A table of transverse speed of sound and shear modulus for crystals of space group P3m1 that contain sulfur

Collected here are 17 crystals of space group P3m1 that contain sulfur together with their transverse speed of sound and shear modulus, as calculated in UPET 0.3.1 with PET-OMAD-S.

| crystal | transverse speed of sound (km/s) | shear modulus (GPa) |
|---|---|---|
| HgPb2TeS2 | 0.875 | 6 |
| Hg3Te2S | 1.276 | 13 |
| AgGaS2 | 1.531 | 13 |
| Hg3SeS2 | 1.334 | 14 |
| Cd3Hg3SeS5 | 1.500 | 14 |
| Cd2Hg2SeS3 | 1.507 | 15 |
| MgCd3Te2S2 | 1.724 | 15 |
| Cd4TeSe2S | 1.645 | 15 |
| Cd5HgSeS5 | 1.685 | 16 |
| Zn2CdHgS4 | 2.050 | 22 |
| Zn2CdTeS2 | 2.113 | 22 |
| Zn2CdS3 | 2.438 | 27 |
| Zn3CdS4 | 2.490 | 27 |
| Be5CdTe3S3 | 2.669 | 32 |
| Zn3BeS4 | 3.101 | 37 |
| Zn2BeS3 | 3.243 | 39 |
| Ga2CS | 3.405 | 56 |

The highest transverse speed of sound belongs to Ga2CS (3.405 km/s) and the lowest to HgPb2TeS2 (0.875 km/s). Crystals with a higher transverse speed of sound tend to have a higher shear modulus as well. AgGaS2 and Hg3SeS2 provide a counterexample. The transverse speed of sound of AgGaS2 is higher (1.531 km/s against 1.334 km/s), but the shear modulus of AgGaS2 is lower (13 GPa against 14 GPa). The mean transverse speed of sound is 3.004 km/s for the 3 crystals that contain beryllium and 1.827 km/s for those that do not.